We calculated the volume per atom, elastic constant C12 and elastic constant C44 of 7 crystals with the fcc structure with vdW-DF-cx. The calculations were run in VASP. The results are in the table.

```
crystal  volume per atom (Å³)  C12 (GPa)  C44 (GPa)
Cu                     11.492      137.3         88
In                     25.980       42.4         11
Rh                     13.550      208.0        208
Pd                     14.619      181.5         75
Co                     10.430      187.7        160
Ni                     10.453      179.2        142
Al                     16.350       60.8         37
```

In has the largest volume per atom in the table, at 25.980 Å³. Co has the smallest volume per atom, at 10.430 Å³. In most cases, a higher elastic constant C44 goes with a smaller volume per atom. There may be exceptions. Compare Rh with Ni. The elastic constant C44 is higher for Rh (208 GPa) than for Ni (142 GPa). But the volume per atom of Rh (13.550 Å³) is larger than that of Ni (10.453 Å³).